### Minimum optical phonon frequency, shear modulus, Debye temperature and formation energy of crystals of space group C2/m

The following table contains calculated values: the minimum optical phonon frequency, shear modulus, Debye temperature and formation energy of 11 crystals of space group C2/m, obtained with SevenNet-0 in SevenNet.

```
crystal     min. optical phonon at Γ (cm⁻¹)  shear modulus (GPa)  elastic Debye temperature (K)  formation energy (eV/atom)
TaW6                                   77.5                35.90                         185.50                      −0.123
In4SiO8                              −282.8                44.91                         388.99                      −1.705
AlInCu2O4                              99.4                46.89                         418.73                      −1.589
AlGa2Cu3O6                             63.0                53.62                         461.25                      −1.608
Co5Ir                                  93.4                61.45                         340.12                       0.011
W2MoSi6                                80.7                61.65                         377.34                      −0.466
La2ScAlO6                              63.0                65.75                         477.42                      −3.442
Zr2Hf3N5                               92.8                97.24                         435.63                      −1.761
Zr3HfN4                               105.3                98.35                         489.07                      −1.733
Hf2Ta3C5                               76.6               134.67                         460.75                      −0.825
Hf6TaNbC8                              81.6               143.57                         492.76                      −0.921
```

Hf6TaNbC8 shows the highest shear modulus in the table (143.57 GPa), while the lowest belongs to TaW6 (35.90 GPa). As the shear modulus increases, the Debye temperature mostly increases too. Co5Ir and In4SiO8 form an exception: with shear modulus values of 61.45 GPa and 44.91 GPa, the Debye temperature of Co5Ir (340.12 K) is lower than that of In4SiO8 (388.99 K). A mean shear modulus of 118.46 GPa is found for the 4 crystals that contain hafnium, compared with 52.88 GPa for the rest.

A negative number in this phonon table stands for an imaginary frequency. It indicates that the crystal is not stable in the structure considered.